Crystals that contain barium: minimum direct gap and maximum zone-centre phonon frequency without LO shift

This table gives minimum direct gap and maximum zone-centre phonon frequency without LO shift for 11 crystals that contain barium. They were computed in SIESTA at the WC level.

<table>
<tr><th>crystal</th><th>minimum direct gap (eV)</th><th>max. phonon at Γ, no LO shift (cm⁻¹)</th></tr>
<tr><td>Ba2CaB2O6 (R-3m)</td><td>4.4</td><td>1216.4</td></tr>
<tr><td>Ba2ZnB2O6 (R-3m)</td><td>3.7</td><td>1197.2</td></tr>
<tr><td>BaSrHf2O6 (Fm-3m)</td><td>3.6</td><td>849.1</td></tr>
<tr><td>Ba2YTaO6 (C2/m)</td><td>3.5</td><td>809.5</td></tr>
<tr><td>Ba2ZrPbO6 (P4/mmm)</td><td>1.4</td><td>734.5</td></tr>
<tr><td>Ba2TiSiO6 (Fm-3m)</td><td>2.3</td><td>709.5</td></tr>
<tr><td>Ba2BiSbO6 (R-3)</td><td>2.3</td><td>638.2</td></tr>
<tr><td>BaGeF6 (R-3m)</td><td>5.3</td><td>582.2</td></tr>
<tr><td>BaAu2O2 (I4_1/amd)</td><td>1.6</td><td>546.8</td></tr>
<tr><td>BaSrF4 (P4/mmm)</td><td>6.9</td><td>345.9</td></tr>
<tr><td>KBaI3 (Pnma)</td><td>4.1</td><td>126.6</td></tr>
</table>

Sorting the crystals by minimum direct gap reveals no clear pattern in the maximum zone-centre phonon frequency without LO shift. Of all entries, Ba2CaB2O6 has the highest maximum zone-centre phonon frequency without LO shift (1216.4 cm⁻¹) and KBaI3 the lowest (126.6 cm⁻¹).

These results do not establish that every listed crystal can be synthesized. Some are known only from calculations.